**Volume per atom and density of crystals that contain bromine**

What follows is a table of volume per atom and density for 8 crystals that contain bromine, computed with SevenNet-l3i5+D3(BJ) in SevenNet 0.13.0. The mean atomic mass is not a result of the calculations. It follows directly from the formula.

```
crystal	volume per atom (Å³)	density (g/cm³)	mean atomic mass (u)
Cs2SnPbBr3Cl3 (Pm)	36.5	4.27	94
GdBrO (P4/nmm)	20.2	6.95	84
SnPbBr6 (P312)	34.7	4.82	101
ZrHfBr4Cl4 (P2)	29.9	4.06	73
NbS2Br2 (P-1)	23.9	4.40	63
Cs2NaLaBr5Cl (I4mm)	37.5	3.82	86
CdBrCl (Pmm2)	30.9	4.08	76
BiSBr (Pnma)	26.9	6.60	107
```

The volume per atom is largest for Cs2NaLaBr5Cl (37.5 Å³) and smallest for GdBrO (20.2 Å³). On the whole, the density goes down as the volume per atom goes up: where the volume per atom is larger, the density is mostly lower. An example that does not fit is Cs2SnPbBr3Cl3, whose volume per atom of 36.5 Å³ is larger than the 29.9 Å³ of ZrHfBr4Cl4, while its density, at 4.27 g/cm³, is higher than the 4.06 g/cm³ of ZrHfBr4Cl4. Cs2SnPbBr3Cl3 is denser than ZrHfBr4Cl4 even with its larger volume per atom. The whole explanation is atomic mass: the mean for Cs2SnPbBr3Cl3 is 94 u, for ZrHfBr4Cl4 it is 73 u. Density being mean atomic mass over volume per atom, the heavier atoms decide it. Averaged over the 4 crystals that contain chlorine, the volume per atom is 33.7 Å³. For the remaining crystals the mean is 26.4 Å³.